### Formation energy, lattice parameter a and lattice thermal conductivity at 300 K for a set of crystals of space group R3m that contain arsenic

For 14 crystals of space group R3m that contain arsenic, the formation energy, lattice parameter a and lattice thermal conductivity at 300 K were calculated with PET-OMat-S. The calculations were run in UPET, and the results are collected in the table below. The mean atomic mass requires no calculation of the crystal. It is fixed by the composition.

| crystal | formation energy (eV/atom) | a (Å) | mean atomic mass (u) | lattice thermal conductivity at 300 K (W/(m K)) |
|---|---|---|---|---|
| In7As6P | -0.2301 | 4.35 | 92 | 17.6 |
| Al2In3As5 | -0.3060 | 4.24 | 77 | 14.6 |
| Al4CdAs4Te | -0.4170 | 4.13 | 65 | 8.1 |
| Al4SbAs2P | -0.3897 | 4.09 | 51 | 26.8 |
| Ga7Sb2As2P3 | -0.2622 | 4.08 | 70 | 11.4 |
| Al7Sb2As2P3 | -0.3919 | 4.07 | 48 | 19.1 |
| Al4CdAs4S | -0.5253 | 4.07 | 55 | 16.8 |
| Al2Ga3As5 | -0.3905 | 4.06 | 64 | 28.4 |
| Ga7As6P | -0.3395 | 4.04 | 69 | 23.3 |
| Al4As3P | -0.5117 | 4.01 | 45 | 47.8 |
| Ga3B2As5 | -0.0115 | 3.80 | 61 | 17.1 |
| GaBAs2 | 0.0475 | 3.73 | 58 | 32.2 |
| B2SbAs | 0.2558 | 3.58 | 55 | 252.1 |
| AlBAsN | -0.5756 | 3.28 | 32 | 118.2 |

The lattice thermal conductivity at 300 K ranges from 8.1 W/(m K) for Al4CdAs4Te to 252.1 W/(m K) for B2SbAs. A larger lattice parameter a usually goes together with a lower lattice thermal conductivity at 300 K in this table. The tendency does not hold for In7As6P and Ga7Sb2As2P3: In7As6P has the larger lattice parameter a, 4.35 Å against 4.08 Å, but a higher lattice thermal conductivity at 300 K, 17.6 W/(m K) against 11.4 W/(m K).